Calculations with PET-OMAD-S in UPET were carried out for 7 crystals that contain arsenic. The table gives the resulting volume per atom and formation energy. The mean atomic mass requires no calculation of the crystal, as it is fixed by the chemical formula.

| crystal | volume per atom (Å³) | formation energy (eV/atom) | mean atomic mass (u) |
|---|---|---|---|
| Al5GaInAs6P (Cm) | 23.15 | -0.39 | 57 |
| In6Sb3As2P (P31m) | 30.82 | -0.10 | 103 |
| Ga4SbAs3 (Cm) | 24.09 | -0.25 | 78 |
| InAs (wurtzite) | 28.27 | -0.19 | 95 |
| MgGeSbAs (I2_12_12_1) | 27.68 | -0.12 | 73 |
| GaIn2AsP2 (P4mm) | 20.66 | 0.00 | 73 |
| Al4SbAsN2 (P-42m) | 16.53 | -0.47 | 42 |

A higher mean atomic mass mostly goes together with a larger volume per atom in this table. Not every pair follows the trend, however. Ga4SbAs3 has a higher mean atomic mass than MgGeSbAs, with 78 u compared with 73 u, but its volume per atom of 24.09 Å³ is smaller than the 27.68 Å³ of MgGeSbAs.